## Data set on crystals that contain scandium, with band gap, shear modulus and bulk modulus

The table lists band gap, shear modulus and bulk modulus for 7 crystals that contain scandium, all calculated with PBE+D3(BJ) in the unnamed code.

```
crystal	band gap (eV)	shear modulus (GPa)	bulk modulus (GPa)
Sc2TeSe (P3m1)	0.00	29.06	50.4
ScBiTe3 (R3m)	0.46	23.18	36.9
ScInSiS (P3m1)	0.00	22.54	53.7
Sc2I3Br3 (R3)	2.05	9.06	13.8
ScTaCl8 (P2)	2.07	6.06	11.7
ScNbCl8 (P2)	1.54	5.92	11.8
ScVCl8 (P2)	0.56	5.28	13.6
```

In most pairs of crystals, the one with the higher bulk modulus had the smaller band gap. Sc2I3Br3 and ScNbCl8 did not fit the tendency. Sc2I3Br3 had the higher bulk modulus, 13.8 GPa against 11.8 GPa, and still the larger band gap, 2.05 eV against 1.54 eV. Down the group (ScVCl8 0.56 eV, ScNbCl8 1.54 eV, ScTaCl8 2.07 eV), the band gap went up step by step.